**Summary of elastic constant C12, density, volume per atom and density of states near the Fermi level for crystals with the fcc structure**

For 6 crystals with the fcc structure we calculated the elastic constant C12, density, volume per atom and density of states near the Fermi level with LDA, running SIESTA 5.4.2, and the results are summarised below.

| crystal | C12 (GPa) | density (g/cm³) | volume per atom (Å³) | DOS within 0.2 eV of the Fermi level (states/eV per atom) |
|---|---|---|---|---|
| Pb | 45 | 11.57 | 29.728 | 0.476 |
| Cd | 65 | 9.43 | 19.792 | 0.331 |
| Re | 304 | 21.50 | 14.385 | 0.838 |
| Pd | 214 | 12.57 | 14.060 | 2.061 |
| Tc | 271 | 11.67 | 13.934 | 1.068 |
| Ru | 271 | 12.70 | 13.217 | 1.040 |

The density of states near the Fermi level generally runs against the volume per atom: where one is larger, the other is usually lower. Not every pair fits. Pd has a volume per atom of 14.060 Å³ and Ru one of 13.217 Å³, yet the density of states near the Fermi level of Pd (2.061 states/eV per atom) is higher than that of Ru (1.040 states/eV per atom).